Calculated electron affinity, minimum direct gap and ionisation energy for films that contain arsenic

The table below lists the electron affinity, minimum direct gap and ionisation energy of 6 films that contain arsenic, all calculated with LDA in GPAW 26.7.0. The crystal structures were relaxed beforehand with PBEsol, not with the method used for these values.

```
crystal           crystal structure                     film  electron affinity (eV)  minimum direct gap (eV)  ionisation energy (eV)
CaLiGaAs2(11-20)               P3m1                    4.2 Å                     3.2                    1.308                     4.5
AlGaAsN(11-20)                 P3m1                    3.5 Å                     3.3                    2.124                     5.4
AlAs(10-10)                       –  14 Å, As at the surface                     4.0                    1.583                     5.4
Al2InAsP2(11-20)               P3m1                   10.0 Å                     4.6                    1.147                     5.5
Ga2AsN(11-20)                  P3m1                    5.4 Å                     4.7                    0.952                     5.2
GaInAsN(11-20)                 P3m1                    5.6 Å                     4.9                    0.706                     5.3
```

Looking down the columns, crystals with a larger minimum direct gap usually show a smaller electron affinity. Compare AlGaAsN(11-20) with CaLiGaAs2(11-20). Although AlGaAsN(11-20) has the larger minimum direct gap, 2.124 eV against 1.308 eV, its electron affinity of 3.3 eV is larger than that of CaLiGaAs2(11-20), 3.2 eV. The largest minimum direct gap in the table belongs to AlGaAsN(11-20) (2.124 eV). The smallest belongs to GaInAsN(11-20) (0.706 eV).